**Calculated minimum direct gap and formation energy of crystals of space group Pmmm**

Below are the minimum direct gap and formation energy of 15 crystals of space group Pmmm. They were calculated, not measured. The method was r2SCAN, and the program was the unnamed code.

```
crystal     minimum direct gap (eV)  formation energy (eV/atom)
Zr3HfO8                        3.91                       -3.70
BaSrHfTiO6                     2.91                       -3.52
Zr3TiO8                        2.17                       -3.50
BaSrZrTiO6                     2.84                       -3.49
BaZrHfPbO6                     4.11                       -3.16
Zr3SiO8                        1.92                       -3.09
BaSrHfSnO6                     4.35                       -3.06
BaSrZrSnO6                     4.43                       -3.03
Zr3GeO8                        1.60                       -2.97
TiGeO4                         1.90                       -2.55
ZrSiGe2O8                      1.91                       -2.36
Ca3GeSe4                       1.62                       -1.74
SiGe2PbO8                      1.12                       -1.64
Sn2Pb2N3F3                     0.36                       -0.69
Pb4Se3S                        0.59                       -0.68
```

Where the minimum direct gap is larger, the formation energy is mostly lower. BaSrZrSnO6 does not fit this pattern when set beside Zr3TiO8. Its minimum direct gap is larger, 4.43 eV against 2.17 eV. Its formation energy is higher, -3.03 eV/atom against -3.50 eV/atom. Taken together, the 12 crystals that contain oxygen average -3.01 eV/atom in formation energy. The remaining crystals average -1.04 eV/atom. Pb4Se3S has the highest formation energy of the table, -0.68 eV/atom. Zr3HfO8 has the lowest, -3.70 eV/atom.